Calculated density, volume per atom and band gap for crystals that contain sulfur

This table collects calculated density, volume per atom and band gap for 10 crystals that contain sulfur. The method throughout is PBE, and the program is VASP 6.6.1. Unlike the other columns, the mean atomic mass was not calculated but simply taken from the formula.

```
crystal        structure  density (g/cm³)  mean atomic mass (u)  volume per atom (Å³)  band gap (eV)
LiNbSO                Pm            3.813                  37.0                16.101            0.0
Ca2SO             P4/mmm            2.774                  32.1                19.188            2.3
Zn3Hg3TeS5          P3m1            6.011                  90.5                24.998            0.0
FeBiSO2             P4mm            6.466                  65.8                16.891            0.0
In2TeS              P2/m            5.383                  97.3                30.024            0.4
Zn3Hg2TeSe2S2         Pm            6.054                  94.7                25.976            0.0
CuBS2                R3m            3.869                  34.6                14.860            0.2
Pb3Te2S           I4/mmm            7.670                 151.5                32.795            0.4
CdHg4Te4S           Imm2            7.017                 145.7                34.486            0.0
WSO2              P4/mmm            5.923                  62.0                17.376            0.0
```

Broadly, the mean atomic mass follows the volume per atom: a larger volume per atom mostly goes with a higher mean atomic mass. One exception is Ca2SO. Its volume per atom is larger than that of LiNbSO (19.188 Å³ against 16.101 Å³), yet its mean atomic mass is lower (32.1 u against 37.0 u). For the 5 crystals that contain tellurium, the mean volume per atom comes to 29.656 Å³. The remaining crystals give a mean of 16.883 Å³.